For 10 crystals of space group Pmmm that contain germanium we computed the density and volume per atom with PBE in VASP 6.6.1, and the results are collected in the table. Unlike the other columns, the mean atomic mass needs no calculation. It follows from the formula.

| crystal | density (g/cm³) | mean atomic mass (u) | volume per atom (Å³) |
|---|---|---|---|
| Ta2ZnGe | 12.6 | 125 | 16.5 |
| Ta4Si3Ge | 11.3 | 110 | 16.1 |
| Hf2SiGeO8 | 7.5 | 49 | 10.8 |
| TiNbGe2 | 7.1 | 72 | 16.6 |
| HfGe3O8 | 6.9 | 44 | 10.6 |
| HfSi2GeO8 | 6.2 | 36 | 9.8 |
| InGeB4 | 5.7 | 38 | 11.2 |
| HfGe3F10 | 5.6 | 42 | 12.5 |
| TiGeO4 | 5.0 | 31 | 10.3 |
| LiLaGeP2 | 4.8 | 56 | 19.6 |

The density and the mean atomic mass broadly move together here. Where the density is higher, the mean atomic mass is mostly higher too. Compare HfSi2GeO8 with LiLaGeP2. Although HfSi2GeO8 has a higher density (6.2 g/cm³ versus 4.8 g/cm³), its mean atomic mass is lower (36 u versus 56 u).

Density is the mean atomic mass divided by the volume per atom. The heavier atoms of LiLaGeP2 are spread over 19.6 Å³ each, against 9.8 Å³ for HfSi2GeO8, so LiLaGeP2 ends up less dense. The highest density belongs to Ta2ZnGe (12.6 g/cm³), the lowest density to LiLaGeP2 (4.8 g/cm³).